Results for crystals that contain mercury: band gap, shortest interatomic distance, c/a ratio and density

The table below lists band gap, shortest interatomic distance, c/a ratio and density for 7 crystals that contain mercury, all calculated with PBEsol in the unnamed code.

| crystal | band gap (eV) | shortest distance (Å) | c/a | density (g/cm³) |
|---|---|---|---|---|
| HgI2 (2H-MoS2 type) | 0.00 | 3.01 | 3.331 | 7.8 |
| Ba2CuHgO4 (P4/mmm) | 0.00 | 1.93 | 2.479 | 7.1 |
| In2HgTe4 (I-4) | 0.50 | 2.81 | 1.991 | 6.5 |
| HgSb2O6 (P-31m) | 0.53 | 2.01 | 0.923 | 7.5 |
| Tl2HgSiSe4 (I-42m) | 0.64 | 2.31 | 0.843 | 7.6 |
| HgS (P3_221) | 1.23 | 2.39 | 2.273 | 8.3 |
| HgO (P3_121) | 1.44 | 2.03 | 2.419 | 10.9 |

In most cases a higher density goes along with a larger band gap. HgI2 goes against this: its density is higher than that of HgSb2O6 (7.8 g/cm³ against 7.5 g/cm³), yet its band gap is smaller (0.00 eV against 0.53 eV).